# Data set: point defects in crystals that contain gallium and their maximum gap near the Fermi level and change in volume per atom

The maximum gap near the Fermi level and change in volume per atom of 10 point defects in crystals that contain gallium are given below. These values come from calculations with r2SCAN in VASP 6.6.1.

\begin{tabular}{lrrrr}
\hline
crystal & crystal structure & defect & max. gap near the Fermi level (eV) & change in volume (\%) \\
\hline
Al3Ga4SbAs6 & I-4m2 & 16.7\% C & 0.8 & -8.4 \\
Ga2InAs3 & Pmm2 & Be-doped, cell of 24 atoms & 0.7 & -2.3 \\
Al2GaAs3 & Imm2 & Be-doped, cell of 30 atoms & 1.7 & -1.8 \\
AlGaAsP & P3m1 & S-doped, cell of 36 atoms & 1.7 & -0.3 \\
Y2AlGaN4 & P2/m & Ti-doped, cell of 32 atoms & 0.8 & -0.3 \\
Al3Ga2As5 & R3m & Si-doped, cell of 30 atoms & 1.0 & 0.0 \\
Ga6SbAs5 & P31m & Cd-doped, cell of 36 atoms & 0.6 & 1.0 \\
Al2Ga3Sb5 & Cm & 16.7\% Mg & 0.9 & 1.4 \\
Ga2O3 & C2/m & 8.33\% Sn & 2.2 & 3.5 \\
GaIn3P4 & Amm2 & 25\% Se & 0.4 & 6.9 \\
\hline
\end{tabular}

Does the change in volume per atom follow the maximum gap near the Fermi level? For these crystals, no clear pattern emerges. Of all the crystals, Ga2O3 with 8.33% Sn has the largest maximum gap near the Fermi level, with 2.2 eV. At the other end stands GaIn3P4 with 25% Se, with 0.4 eV.